Point defects in crystals that contain tellurium and their calculated gap between filled and empty levels and outward shift of the neighbours

Listed here are 11 point defects in crystals that contain tellurium together with their gap between filled and empty levels and outward shift of the neighbours, which were computed with PBE using SIESTA 5.4.2.

```
crystal     crystal structure                                                               defect  gap between filled and empty levels (eV)  mean outward shift of neighbours (Å)
Bi2Te3                      –                    Te vacancy (3-fold site), sheet, cell of 34 atoms                                      0.58                                 -0.11
Y2Te2S                      –                            S-on-Te antisite, sheet, cell of 35 atoms                                      0.83                                 -0.05
GeSb2Te3Se                  –          Te vacancy (next to 3 Ge and 3 Sb), sheet, cell of 27 atoms                                      0.39                                 -0.04
Y2MgTe4                 P-6m2                           Te vacancy (4-fold site), cell of 27 atoms                                      0.81                                 -0.29
CdPb5TeS5                  Cm                           Pb vacancy (site 5 of 5), cell of 23 atoms                                      0.65                                  0.19
HgZnTe2                   R3m                                         Zn vacancy, cell of 27 atoms                                      0.00                                 -0.14
Cd4Te2SeS                P3m1                           Te vacancy (site 1 of 2), cell of 31 atoms                                      0.58                                 -0.30
Cd8Te3Se5                  Cm                           Cd vacancy (site 7 of 8), cell of 31 atoms                                      0.00                                 -0.20
Zn4Te2SeS                P3m1                           Te vacancy (site 1 of 2), cell of 31 atoms                                      0.74                                 -0.15
Sb4AsTe4Br                  –                    Te vacancy (site 2 of 4), sheet, cell of 19 atoms                                      0.14                                 -0.14
KLiTe                  P4/nmm  Te vacancy, −1% biaxial strain in the (001) plane, cell of 23 atoms                                      0.80                                 -0.10
```

No consistent pattern links the outward shift of the neighbours to the gap between filled and empty levels among the crystals listed. Of all the crystals in the table, the Pb vacancy in CdPb5TeS5 shows the largest outward shift of the neighbours (0.19 Å) and the Te vacancy in Cd4Te2SeS the smallest (-0.30 Å).